The table below lists the density of states near the Fermi level and Fermi velocity of 11 crystals with the Heusler structure, as calculated with MS2 in VASP. The crystal structures used here had previously been relaxed with PBEsol. Mean atomic masses were derived from the formulas and are not outputs of the calculations.

```json
[
  {"crystal": "TiNi2Cu", "DOS within 0.2 eV of the Fermi level (states/eV per atom)": 0.884, "mean atomic mass (u)": 57.2, "mean Fermi velocity (×10⁵ m/s)": 3.43},
  {"crystal": "LiMnPd2", "DOS within 0.2 eV of the Fermi level (states/eV per atom)": 0.247, "mean atomic mass (u)": 68.7, "mean Fermi velocity (×10⁵ m/s)": 7.98},
  {"crystal": "TiInCu2", "DOS within 0.2 eV of the Fermi level (states/eV per atom)": 0.460, "mean atomic mass (u)": 72.4, "mean Fermi velocity (×10⁵ m/s)": 4.66},
  {"crystal": "Ni2CuSn", "DOS within 0.2 eV of the Fermi level (states/eV per atom)": 0.521, "mean atomic mass (u)": 74.9, "mean Fermi velocity (×10⁵ m/s)": 6.47},
  {"crystal": "ZrInNi2", "DOS within 0.2 eV of the Fermi level (states/eV per atom)": 0.783, "mean atomic mass (u)": 80.9, "mean Fermi velocity (×10⁵ m/s)": 3.47},
  {"crystal": "ZrInCu2", "DOS within 0.2 eV of the Fermi level (states/eV per atom)": 0.318, "mean atomic mass (u)": 83.3, "mean Fermi velocity (×10⁵ m/s)": 7.16},
  {"crystal": "MnPd2As", "DOS within 0.2 eV of the Fermi level (states/eV per atom)": 0.378, "mean atomic mass (u)": 85.7, "mean Fermi velocity (×10⁵ m/s)": 5.90},
  {"crystal": "Ni2CuW", "DOS within 0.2 eV of the Fermi level (states/eV per atom)": 0.764, "mean atomic mass (u)": 91.2, "mean Fermi velocity (×10⁵ m/s)": 2.81},
  {"crystal": "TiInAg2", "DOS within 0.2 eV of the Fermi level (states/eV per atom)": 0.542, "mean atomic mass (u)": 94.6, "mean Fermi velocity (×10⁵ m/s)": 4.03},
  {"crystal": "MnPd2Sb", "DOS within 0.2 eV of the Fermi level (states/eV per atom)": 0.369, "mean atomic mass (u)": 97.4, "mean Fermi velocity (×10⁵ m/s)": 6.11},
  {"crystal": "CuAg2Sn", "DOS within 0.2 eV of the Fermi level (states/eV per atom)": 0.218, "mean atomic mass (u)": 99.5, "mean Fermi velocity (×10⁵ m/s)": 12.10}
]
```

The lowest Fermi velocity was calculated for Ni2CuW, 2.81 ×10⁵ m/s, whereas CuAg2Sn reaches the highest Fermi velocity in the set, 12.10 ×10⁵ m/s. The densities of states near the Fermi level roughly run against the Fermi velocities, with the lower densities of states near the Fermi level found mostly among the crystals of higher Fermi velocity. This does not hold for Ni2CuSn compared with MnPd2As. With a higher Fermi velocity, 6.47 ×10⁵ m/s versus 5.90 ×10⁵ m/s, Ni2CuSn nonetheless has a higher density of states near the Fermi level, 0.521 states/eV per atom versus 0.378 states/eV per atom. Separating the 4 crystals that contain nickel from the others gives mean Fermi velocities of 4.04 ×10⁵ m/s and 6.85 ×10⁵ m/s, respectively.